## Crystals of space group P-3m1: volume per atom and minimum direct gap

The volume per atom and minimum direct gap in the following table were computed in CP2K with PBE, for 19 crystals of space group P-3m1. I added the mean atomic mass for comparison. It comes from the formula, not from the calculations.

| crystal | volume per atom (Å³) | mean atomic mass (u) | minimum direct gap (eV) |
|---|---|---|---|
| Cs2TlPb3I9 | 52.713 | 148.9 | 1.42 |
| Cs4TaBiCl12 | 37.966 | 74.8 | 1.41 |
| CsAu3O2 | 29.359 | 126.0 | 1.90 |
| HfTiO4 | 27.176 | 48.4 | 3.41 |
| Na3ICl2 | 26.886 | 44.5 | 2.84 |
| Cd2PbSe2S | 24.776 | 103.7 | 0.86 |
| SrZn2As2 | 23.209 | 73.6 | 0.26 |
| Rb2ZrF6 | 18.673 | 41.8 | 6.83 |
| Rb2TiF6 | 17.357 | 37.0 | 4.86 |
| Rb2GeF6 | 17.260 | 39.7 | 5.61 |
| K3Cr2CuO8 | 15.332 | 29.5 | 1.12 |
| Ba3ZrSn2O9 | 15.096 | 59.0 | 2.20 |
| Ca2MgF6 | 12.995 | 24.3 | 6.72 |
| YGa2InO6 | 12.465 | 43.9 | 1.91 |
| Li2ScRhO4 | 12.407 | 28.2 | 1.31 |
| ScAl2BiO6 | 11.869 | 40.4 | 2.44 |
| YScAl2O6 | 11.296 | 28.4 | 4.16 |
| ScGaBN3 | 11.104 | 27.9 | 0.87 |
| NaLi2H3 | 10.027 | 6.6 | 3.85 |

There is a general tendency for the mean atomic mass and the volume per atom to rise together, though not in every case. Compare Ba3ZrSn2O9 and Rb2ZrF6: the mean atomic mass is higher for Ba3ZrSn2O9 (59.0 u, against 41.8 u), but the volume per atom is smaller (15.096 Å³, against 18.673 Å³). The volume per atom ranges from 10.027 Å³ for NaLi2H3 to 52.713 Å³ for Cs2TlPb3I9. On average, the volume per atom is 40.013 Å³ for the 3 crystals that contain caesium and 16.745 Å³ for the remaining ones.